## Table of change in volume per atom and distance to the site's neighbours for point defects in crystals that contain aluminium

Here I collect 8 point defects in crystals that contain aluminium and give their change in volume per atom and distance to the site's neighbours, each calculated with SevenNet-0 using SevenNet 0.13.0.

```
crystal   crystal structure                      defect  change in volume (%)  mean distance to neighbours (Å)
AlGaAsN                P3m1                      25% Mg                 2.330                            2.096
AlNiF5                 Immm  Si-doped, cell of 28 atoms                 1.409                            1.704
AlN                P6_3/mmc   O-doped, cell of 32 atoms                 1.295                            2.070
AlIn5N6                P3m1   O-doped, cell of 36 atoms                 0.037                            2.232
AlMoB                  Cmcm   V-doped, cell of 30 atoms                −0.381                            2.318
VAl3                 I4/mmm                    11.1% Cr                −0.443                            2.736
Al4SbAs3               Amm2                    16.7% Ge                −0.852                            2.458
AlCuSe2               I-42d   S-doped, cell of 32 atoms                −1.099                            2.303
```

- On the whole, the change in volume per atom is smaller where the distance to the site's neighbours is larger, though not in every case.
- VAl3 with 11.1% Cr and S-doped AlCuSe2 go against this: with 2.736 Å against 2.303 Å, VAl3 with 11.1% Cr has the larger distance to the site's neighbours, while its change in volume per atom (−0.443 %) is larger than that of S-doped AlCuSe2 (−1.099 %).
- If I take the 3 crystals that contain nitrogen, their changes in volume per atom average 1.221 %. For the rest of the table the average is −0.273 %.